For 13 films that contain silicon we calculated the density of states near the Fermi level and work function with LDA, using CP2K. The results are collected in the table below. The structures were not relaxed in this step but had already been optimised with PBEsol.

| crystal | crystal structure | film | DOS within 0.2 eV of the Fermi level (states/eV per atom) | work function (eV) |
|---|---|---|---|---|
| CoSi2(111) | fluorite | 18.4 Å | 0.475 | 5.25 |
| Si3Ge2C(100) | I-4m2 | 5.4 Å | 0.422 | 5.03 |
| CoNi2Si6(110) | Immm | 6.2 Å | 0.168 | 5.03 |
| NiSi(010) | Pmmn | 9.8 Å | 0.363 | 5.03 |
| Si2C(11-20) | P3m1 | 8.0 Å | 0.199 | 4.77 |
| Si5Ge3C2(100) | Imm2 | 7.0 Å | 0.156 | 4.69 |
| TiNiSi2(100) | Pmn2_1 | 5.7 Å | 0.719 | 4.60 |
| ZrTiSi4(010) | Amm2 | 3.6 Å | 0.964 | 4.58 |
| Ni2SiGe(010) | Pmc2_1 | 11.2 Å | 0.502 | 4.49 |
| MnSi(001) | P2_13 | 9.0 Å | 0.558 | 4.27 |
| TiSi2(001) | Fddd | 4.3 Å | 0.786 | 4.22 |
| ZrTiSi2(010) | P2_1/m | 7.4 Å | 0.591 | 3.97 |
| TiMoSi2(010) | P-6m2 | 4.4 Å | 0.900 | 3.94 |

At 5.25 eV, the work function of CoSi2(111) is the largest in the set. The smallest value, 3.94 eV, belongs to TiMoSi2(010). In general, the work function tends to be smaller where the density of states near the Fermi level is higher.

The comparison of CoSi2(111) with Si5Ge3C2(100) runs counter to this trend. Although CoSi2(111) has the higher density of states near the Fermi level of the two (0.475 states/eV per atom against 0.156 states/eV per atom), its work function is larger (5.25 eV against 4.69 eV). Crystals that contain titanium, of which there are 5, show a mean work function of 4.26 eV, against 4.82 eV for the rest of the table.